Using PET-OMAD-S in UPET 0.3.1, we computed the lattice parameter a, elastic constant C11 and transverse speed of sound of 9 crystals with the rock-salt structure. The table summarizes what came out.

| crystal | a (Å) | C11 (GPa) | transverse speed of sound (km/s) |
|---|---|---|---|
| TaC | 4.44 | 663 | 3.27 |
| ZnS | 5.02 | 151 | 3.09 |
| YS | 5.46 | 245 | 2.87 |
| SiSn | 5.57 | 171 | 2.25 |
| YAs | 5.75 | 197 | 2.94 |
| RbH | 5.93 | 31 | 1.81 |
| NaBr | 5.93 | 45 | 1.94 |
| KBr | 6.55 | 35 | 1.67 |
| RbBr | 6.84 | 31 | 1.41 |

- The lattice parameter a spans a range from 4.44 Å for TaC up to 6.84 Å for RbBr.
- The table shows an inverse tendency between transverse speed of sound and lattice parameter a. A higher transverse speed of sound mostly comes with a smaller lattice parameter a.
- A counterexample: YAs (transverse speed of sound 2.94 km/s, lattice parameter a 5.75 Å) and YS (transverse speed of sound 2.87 km/s, lattice parameter a 5.46 Å). The transverse speed of sound of YAs is higher, yet its lattice parameter a is larger.
- Take NaBr 5.93 Å, KBr 6.55 Å, RbBr 6.84 Å. Here one element steps down its group each time, and the lattice parameter a goes up every time.
- Averaged over the 3 crystals that contain bromine, the lattice parameter a is 6.44 Å, compared with 5.36 Å for the remaining crystals.